Table of density, mean nearest-neighbour distance and Fermi velocity for crystals of three elements

The density, mean nearest-neighbour distance and Fermi velocity of 10 crystals of three elements follow. They were calculated with VASP, using LDA. The mean atomic mass is taken directly from the formula.

| crystal | density (g/cm³) | mean nearest-neighbour distance (Å) | mean atomic mass (u) | mean Fermi velocity (×10⁵ m/s) |
|---|---|---|---|---|
| MnFePt (P3m1) | 14.375 | 2.400 | 102 | 3.218 |
| AgPtMo2 (Pmm2) | 13.698 | 2.697 | 124 | 3.861 |
| CoAuSn2 (P-3m1) | 11.061 | 2.584 | 123 | 6.323 |
| VWN2 (P3m1) | 9.996 | 1.876 | 66 | 2.023 |
| CoNiCu (P3m1) | 9.724 | 2.407 | 60 | 2.986 |
| AlCuPd2 (I4/mmm) | 9.624 | 2.590 | 76 | 10.207 |
| TaNbSi2 (Pmmm) | 9.014 | 2.569 | 83 | 7.331 |
| Nb2CN (R-3m) | 8.287 | 2.188 | 53 | 7.272 |
| WO2F (P4/mmm) | 6.862 | 1.914 | 59 | 6.584 |
| Si2CN (R-3m) | 3.967 | 2.034 | 21 | 10.997 |

- The Fermi velocity ranges from 2.023 ×10⁵ m/s for VWN2 to 10.997 ×10⁵ m/s for Si2CN.
- As a rule, the density is lower where the Fermi velocity is higher. The rule is not strict.
- An exception: AlCuPd2 has a higher Fermi velocity than WO2F (10.207 ×10⁵ m/s against 6.584 ×10⁵ m/s). Its density is higher all the same (9.624 g/cm³ against 6.862 g/cm³).